# Formation energy and band gap of crystals that contain scandium, computed values

For 16 crystals that contain scandium, the formation energy and band gap given here were obtained from PBE calculations carried out with the unnamed plane-wave code.

```
crystal,structure,formation energy (eV/atom),band gap (eV)
YScAl2O6,I-42m,-3.15,3.04
ScNbO4,P2/c,-3.08,3.51
Sc4SeS2O3,C2,-2.44,1.08
ScBiO3,R-3c,-2.26,2.01
ScAlBi2O6,R3,-2.06,1.86
Y2ScGaN4,R-3m,-1.24,0.63
YSc2Al2GaN6,C2,-1.15,1.16
YScAl3GaN6,C2,-1.06,1.78
Sc3GaInN5,Cm,-1.00,1.49
ScAlGa2N4,Pm,-0.92,2.61
NaSc2AgTe4,P4/mmm,-0.82,0.00
ScAlSi,P-6m2,-0.46,0.00
Lu3Sc5Te,P-62m,-0.27,0.00
ScGaInSb3,I4mm,-0.25,0.00
Sc2Fe3Ru3C2,P-4m2,-0.23,0.00
ScBSb2,Cm,-0.17,0.00
```

Averaged over the 5 entries that contain oxygen, the band gap is 2.30 eV, compared with 0.70 eV for the rest. The formation energy and the band gap tend to move in opposite directions: where the formation energy is higher, the band gap is mostly smaller. The tendency does not hold for every pair. ScAlGa2N4 has the higher formation energy (-0.92 eV/atom against -2.44 eV/atom for Sc4SeS2O3), yet its band gap of 2.61 eV is larger than that of Sc4SeS2O3, at 1.08 eV.